With PBEsol in the unnamed code, we calculate the density, static permittivity, volume per atom and refractive index of 6 crystals of four elements and list them below.

| crystal | structure | density (g/cm³) | static relative permittivity | volume per atom (Å³) | long-wavelength refractive index |
|---|---|---|---|---|---|
| Cs2PtI2Cl2 | Cmmm | 4.69 | 6.0 | 39.721 | 1.9 |
| YSc2In2N5 | C2/m | 6.44 | 46.8 | 12.344 | 3.0 |
| CsPH2O4 | P2_1 | 3.28 | 7.1 | 14.538 | 1.6 |
| AlGaI6O18 | P3 | 5.23 | 10.0 | 13.989 | 2.1 |
| Al2Ga3InN6 | P31m | 5.49 | 10.4 | 11.636 | 2.4 |
| LuTa2InO8 | P2 | 8.83 | 19.0 | 12.215 | 2.2 |

Crystals with a higher static permittivity mostly have a higher density as well. The tendency fails for YSc2In2N5 against LuTa2InO8: the static permittivity of YSc2In2N5 is higher (46.8 versus 19.0), and still its density is lower (6.44 g/cm³ versus 8.83 g/cm³). The density ranges from 3.28 g/cm³ for CsPH2O4 to 8.83 g/cm³ for LuTa2InO8.